For each of 7 crystals of space group Pm, the table gives lattice parameter c and lattice parameter b. The values come from calculations with RPBE, carried out in VASP 6.6.1.

| crystal | c (Å) | b (Å) |
|---|---|---|
| Al4As3P | 6.98 | 4.033 |
| ZrTi3Si4 | 6.72 | 3.708 |
| Ni2PdSi4Ge | 6.57 | 3.615 |
| Ni3Pt3SiGe2 | 6.45 | 3.550 |
| AlGa2InPN3 | 6.00 | 3.487 |
| Ni2PdIrSi4 | 5.97 | 3.433 |
| Ni2PdPtSi4 | 5.92 | 3.482 |

The table shows a tendency for the lattice parameter b to be larger in crystals whose lattice parameter c is larger. The tendency does not hold in every case. Compare Ni2PdIrSi4 and Ni2PdPtSi4: the former has the larger lattice parameter c (5.97 Å against 5.92 Å), but its lattice parameter b is smaller (3.433 Å against 3.482 Å). The lattice parameter c is largest for Al4As3P (6.98 Å) and smallest for Ni2PdPtSi4 (5.92 Å). The 3 crystals that contain palladium have a mean lattice parameter c of 6.15 Å, the remaining ones a mean of 6.54 Å.